Calculations with rev-vdW-DF2 in Quantum ESPRESSO 7.5 gave the lattice parameter c and band gap shown here. The set covers 6 crystals of space group Pmm2 that contain arsenic.

| crystal | c (Å) | band gap (eV) |
|---|---|---|
| B2AsN | 5.22 | 0.597 |
| AlB3As2N2 | 5.50 | 0.342 |
| InB3As2N2 | 5.80 | 0.000 |
| AlBAs2 | 6.64 | 0.372 |
| GaB3As2N2 | 5.51 | 0.283 |
| Al3B5As8 | 6.43 | 0.629 |

The band gap gives no useful guide to the lattice parameter c for these crystals. Mean lattice parameter c: 6.19 Å for the 3 crystals that contain aluminium, 5.51 Å for the others.